Here we compare 11 crystals that contain tin by their minimum optical phonon frequency and formation energy. Every value comes from a PET-OMat-S calculation in UPET.

\begin{tabular}{lrr}
\hline
crystal & min. optical phonon at Γ (cm⁻¹) & formation energy (eV/atom) \\
\hline
NbSiSnC (Pmm2) & 70 & 0.47 \\
MoSn2 (P6\_222) & 79 & 0.21 \\
CdFe3Sn (R3m) & 67 & 0.14 \\
Ga3Sn (Cm) & 55 & 0.04 \\
Au3Pd4Sn2 (P-3m1) & 41 & -0.05 \\
Li2CuSn (Heusler) & 72 & -0.20 \\
AuSn (NiAs type) & 43 & -0.21 \\
Co3GeSnS2 (R-3m) & -83 & -0.32 \\
In3Pt3Sn2 (Pm) & 43 & -0.34 \\
SrAlSn (P-6m2) & -49 & -0.40 \\
YPt2Sn2 (I4/mmm) & -51 & -0.63 \\
\hline
\end{tabular}

Crystals with a higher formation energy mostly have a higher minimum optical phonon frequency as well. Compare CdFe3Sn with Li2CuSn. The formation energy is higher for CdFe3Sn, 0.14 eV/atom against −0.20 eV/atom, and still the minimum optical phonon frequency of CdFe3Sn is lower: 67 cm⁻¹ against 72 cm⁻¹. A further counterexample comes from Co3GeSnS2 and SrAlSn. Co3GeSnS2 carries the higher formation energy (−0.32 eV/atom against −0.40 eV/atom), and still its minimum optical phonon frequency comes out lower, at −83 cm⁻¹ compared with −49 cm⁻¹ for SrAlSn. No crystal here has a formation energy above that of NbSiSnC, 0.47 eV/atom, and none falls below that of YPt2Sn2, −0.63 eV/atom. In this table, a negative phonon frequency stands for an imaginary one. An imaginary frequency tells us that the structure is not stable in this form.